### Results for crystals that contain niobium: density and mean nearest-neighbour distance

For 8 crystals that contain niobium, density and mean nearest-neighbour distance were calculated with PBEsol using Quantum ESPRESSO. The results are given below. The mean atomic mass follows directly from the composition and is not a calculation result.

```
crystal     structure  density (g/cm³)  mean atomic mass (u)  mean nearest-neighbour distance (Å)
LiNb2O4        spinel              5.6                 36.68                               1.9474
ZrHf2NbO8        Amm2              8.6                 55.76                               2.0522
HfNbO4             Pc              8.7                 55.90                               2.0536
Hf3Nb3CN5        P4mm             11.2                 74.69                               2.1959
ScNbC2         P4/mmm              5.9                 40.47                               2.2299
TaNbAsP          Pmm2              9.7                 94.94                               2.5385
Nb4Se3           R-3m              8.1                 86.93                               2.6455
Ti3TaNbRu5         Pm             10.5                 92.28                               2.6507
```

The data show a tendency for mean nearest-neighbour distance to increase with mean atomic mass: entries with a higher mean atomic mass mostly have a larger mean nearest-neighbour distance. Compared with ScNbC2, HfNbO4 has a higher mean atomic mass (55.90 u against 40.47 u) but a smaller mean nearest-neighbour distance (2.0536 Å against 2.2299 Å), contrary to the tendency. The largest mean nearest-neighbour distance in the table belongs to Ti3TaNbRu5 (2.6507 Å), the smallest to LiNb2O4 (1.9474 Å).